### Band gaps of crystals that contain lead

Using VASP with revTPSS, the band gaps were calculated for 8 crystals that contain lead. The table below shows what came out. Before these calculations, the crystal structures had been relaxed with PBE. We should keep in mind that the mean atomic mass is not a calculated result. It is simply read off from the formula.

\begin{tabular}{lrrr}
\hline
crystal & structure & mean atomic mass (u) & band gap (eV) \\
\hline
GePb6C5 & Cm & 115 & 0.000 \\
CdPb3Te2S2 & P4/mmm & 132 & 0.000 \\
Si4GeSnPbC5 & Pm & 48 & 0.000 \\
LiLaPbP2 & Pmmm & 83 & 0.000 \\
SnPbTeS & R3m & 121 & 0.270 \\
Pb5Te4S & I4/mmm & 158 & 0.533 \\
Li2Nb2PbO7 & I4/mmm & 43 & 1.506 \\
TiSnPb2O6 & I4mm & 68 & 2.187 \\
\hline
\end{tabular}

Sorting the crystals by band gap does not bring any order into the mean atomic mass. In this table, the two properties are not clearly related.

These results say nothing about whether each crystal can be made in practice. A few of them exist only on paper.